# Worked example: surface energy and mean nearest-neighbour distance for films with (11-20) faces

Each row of the table is one of 13 films with (11-20) faces. The columns give surface energy and mean nearest-neighbour distance, calculated with SevenNet-l3i5+D3(BJ) and the program SevenNet.

| crystal | crystal structure | film | surface energy (J/m²) | mean nearest-neighbour distance (Å) |
|---|---|---|---|---|
| Al2O3(11-20) | R-3 | 9.6 Å | 2.05 | 1.816 |
| GaAlAs2(11-20) | P3m1 | 6.0 Å | 0.84 | 2.442 |
| ZnCdTe2(11-20) | R3m | 4.4 Å | 0.31 | 2.642 |
| LuScNi2Sb2(11-20) | R3m | 4.3 Å | 1.61 | 2.546 |
| MgZnO2(11-20) | R-3m | 9.0 Å | 2.12 | 2.050 |
| ScAlO3(11-20) | R3m | 8.0 Å | 1.63 | 1.876 |
| KBiS2(11-20) | R-3m | 10.2 Å | 0.59 | 2.808 |
| ScInCdO4(11-20) | R3m | 6.8 Å | 1.15 | 2.088 |
| ZnCd2Te3(11-20) | P3m1 | 6.9 Å | 0.37 | 2.709 |
| InCuO2(11-20) | P6_3/mmc | 5.0 Å | 1.05 | 1.899 |
| Sc2O3(11-20) | R3m | 8.5 Å | 1.04 | 2.003 |
| BaAgBi(11-20) | P6_3/mmc | 4.9 Å | 0.72 | 2.979 |
| MgCdSeS(11-20) | R3m | 4.2 Å | 0.53 | 2.445 |

- The mean nearest-neighbour distance ranges from 1.816 Å for Al2O3(11-20) to 2.979 Å for BaAgBi(11-20). So BaAgBi(11-20) has the largest value, and Al2O3(11-20) has the smallest.
- There is a general trend between the surface energy and the mean nearest-neighbour distance. It is not strict, but a higher surface energy mostly means a smaller mean nearest-neighbour distance.
- An example against the trend is LuScNi2Sb2(11-20) compared with Sc2O3(11-20). With 1.61 J/m² against 1.04 J/m², LuScNi2Sb2(11-20) has the higher surface energy. Its mean nearest-neighbour distance, however, is larger: 2.546 Å against 2.003 Å.